## Table of outward shift of the neighbours and defect formation energy for point defects in crystals that contain tellurium

The table lists outward shift of the neighbours and defect formation energy for 19 point defects in crystals that contain tellurium, calculated with r2SCAN in VASP 6.6.1.

```
crystal     crystal structure                                                       defect  mean outward shift of neighbours (Å)  defect formation energy (eV)
Cd5Te4Se                  R3m                   Te vacancy (site 3 of 4), cell of 29 atoms                                 -0.42                         2.891
Sb4Te3Se3                   –            Sb vacancy (site 2 of 4), sheet, cell of 19 atoms                                 -0.39                         1.784
Cd6TeSe5                   Cm                   Cd vacancy (site 6 of 6), cell of 23 atoms                                 -0.17                         3.518
LiInTe2                 I-42d                                 Li vacancy, cell of 31 atoms                                 -0.14                         2.971
Zn4TeSeS2                P3m1            Zn-on-Te antisite (site 1 of 2), cell of 48 atoms                                 -0.14                         2.916
CdHg2Te2Se               P3m1  Se-on-Te antisite (next to 1 Cd and 3 Hg), cell of 24 atoms                                 -0.11                        -0.154
Cd4Te2SeS                 R3m                           S-on-Se antisite, cell of 32 atoms                                 -0.08                         0.019
Al8Te4SeS3                  –     Se-on-Te antisite (site 1 of 2), sheet, cell of 32 atoms                                 -0.06                        -1.024
Pb4Te2SeS                Pmm2                           S-on-Se antisite, cell of 32 atoms                                 -0.05                         0.099
PbBi2Te4                    –                   Bi-on-Pb antisite, sheet, cell of 28 atoms                                 -0.05                         1.236
SbTeCl                      –                   Te-on-Cl antisite, sheet, cell of 36 atoms                                 -0.01                         1.860
CdAg2GeTe4                I-4                          Ge-on-Cd antisite, cell of 32 atoms                                  0.01                         1.776
ReMoTe2S2                Imm2   Te-on-S antisite (next to 2 Mo and 1 Re), cell of 24 atoms                                  0.04                         1.291
SrTe                rock salt                                 Sr vacancy, cell of 31 atoms                                  0.04                         2.430
BiSbTe3                     –                   Te-on-Bi antisite, sheet, cell of 20 atoms                                  0.05                         1.333
Ga2Te5                   I4/m                                 Ga vacancy, cell of 27 atoms                                  0.07                         2.204
CdPbTeSe                  R3m                          Te-on-Cd antisite, cell of 28 atoms                                  0.11                         2.410
HgPbTeS                   R3m                          Pb-on-Hg antisite, cell of 32 atoms                                  0.12                        -0.133
PtBiTe                  P2_13                          Bi-on-Pt antisite, cell of 24 atoms                                  0.25                         2.235
```

The highest defect formation energy in the table belongs to the Cd vacancy in Cd6TeSe5 (3.518 eV), the lowest to the Se-on-Te antisite in Al8Te4SeS3 (-1.024 eV). The values of outward shift of the neighbours and defect formation energy in the table are not related in a clear way. Conditions: neutral defects. Reference for exchanged atoms: the pure elements.